**Calculated defect formation energy, outward shift of the neighbours and gap between filled and empty levels for silicon vacancies in crystals that contain oxygen**

For 11 silicon vacancies in crystals that contain oxygen, the defect formation energy, outward shift of the neighbours and gap between filled and empty levels were calculated with r2SCAN using the unnamed code, and the results are collected in the table below.

```
crystal    crystal structure                                      defect  defect formation energy (eV)  mean outward shift of neighbours (Å)  gap between filled and empty levels (eV)
YTaSi2O8               I-4m2  Si vacancy (site 1 of 2), cell of 35 atoms                          11.7                                  -0.2                                     2.439
CdSiSnO5                C2/c                Si vacancy, cell of 47 atoms                          13.4                                  -0.1                                     0.190
MgSiO3                   R3c                Si vacancy, cell of 39 atoms                          13.9                                   0.2                                     0.000
TiSi2O6                 C222                Si vacancy, cell of 35 atoms                          14.3                                  -0.3                                     3.003
Si2GeSnO8               Cmmm                Si vacancy, cell of 23 atoms                          14.4                                   0.2                                     0.000
SnSiO4               P-42_1m                Si vacancy, cell of 23 atoms                          14.6                                   0.1                                     0.000
Si3SnO8                 C2/m  Si vacancy (site 2 of 2), cell of 47 atoms                          14.6                                   0.1                                     0.000
SiGeO4                    C2                Si vacancy, cell of 35 atoms                          15.3                                  -0.1                                     1.301
Si3GeO8                 Immm  Si vacancy (site 1 of 2), cell of 47 atoms                          15.4                                   0.1                                     0.000
ScInSi2O7                 C2                Si vacancy, cell of 32 atoms                          15.7                                   0.4                                     0.682
ZrHfSi2O8              I-4m2  Si vacancy (site 2 of 2), cell of 35 atoms                          16.0                                   0.1                                     0.082
```

On balance, a larger gap between filled and empty levels goes with a smaller outward shift of the neighbours in this set. An exception is the Si vacancy in ScInSi2O7 compared with the Si vacancy in SnSiO4: although the gap between filled and empty levels of the Si vacancy in ScInSi2O7 is larger (0.682 eV against 0.000 eV), its outward shift of the neighbours is larger (0.4 Å against 0.1 Å). A mean gap between filled and empty levels of 0.048 eV is found for the 4 crystals that contain tin, and one of 1.072 eV for those that do not.

The defects considered carry no charge. Their energies assume that atoms are exchanged with the pure elements.